# Table of defect formation energy and maximum shift of a host atom for nitrogen interstitials

Below are 17 nitrogen interstitials with their defect formation energy and maximum shift of a host atom. Every value comes from an r2SCAN calculation in the unnamed plane-wave code.

```
crystal    crystal structure                                                                      defect  defect formation energy (eV)  max. shift of a host atom (Å)
Ti5Ge3              P6_3/mcm                                            N interstitial, cell of 33 atoms                        −3.988                            0.1
TiNbC                   P3m1                                            N interstitial, cell of 28 atoms                        −3.793                            0.2
Th3Al2                P4/mbm                                            N interstitial, cell of 31 atoms                        −2.660                            0.3
TaW                     Cmmm                                            N interstitial, cell of 33 atoms                        −1.216                            0.3
Ba5Si3                P4/ncc                                            N interstitial, cell of 33 atoms                        −1.162                            0.5
Al                       fcc                                            N interstitial, cell of 28 atoms                        −0.878                            0.1
ZrSi2                   Fddd                                            N interstitial, cell of 37 atoms                        −0.043                            0.3
Pd                       fcc                                            N interstitial, cell of 28 atoms                         1.331                            0.1
MnS                    I-4m2                                            N interstitial, cell of 33 atoms                         1.952                            0.5
Zr4CN3                  C2/m                                            N interstitial, cell of 33 atoms                         2.052                            0.6
ZrHfTi2N4              I-4m2                                            N interstitial, cell of 33 atoms                         2.793                            0.6
RuAs2                   Pnnm                                            N interstitial, cell of 25 atoms                         3.149                            0.3
CrMoCN                 P-6m2                                            N interstitial, cell of 33 atoms                         3.522                            0.5
Ga3InN4               P6_3mc                                            N interstitial, cell of 49 atoms                         3.729                            0.7
HfB2                  P6/mmm                                            N interstitial, cell of 55 atoms                         3.951                            0.5
Ta4N5                   I4/m                                            N interstitial, cell of 37 atoms                         4.614                            0.7
NbN                  WC type  N interstitial, −0.5% biaxial strain in the (0001) plane, cell of 37 atoms                         6.848                            0.6
```

The N interstitial in NbN has the highest defect formation energy in the table, 6.848 eV, and the N interstitial in Ti5Ge3 has the lowest, at −3.988 eV. In general, the maximum shift of a host atom is larger where the defect formation energy is higher, though not in every case.

Compare the N interstitial in Pd with the N interstitial in Th3Al2: a higher defect formation energy for the N interstitial in Pd (1.331 eV against −2.660 eV) comes with a smaller maximum shift of a host atom (0.1 Å against 0.3 Å). The trend also fails for the N interstitial in RuAs2 relative to the N interstitial in Ba5Si3. Although its defect formation energy is higher (3.149 eV versus −1.162 eV), the N interstitial in RuAs2 has a maximum shift of a host atom of 0.3 Å, which is smaller than the 0.5 Å of the N interstitial in Ba5Si3.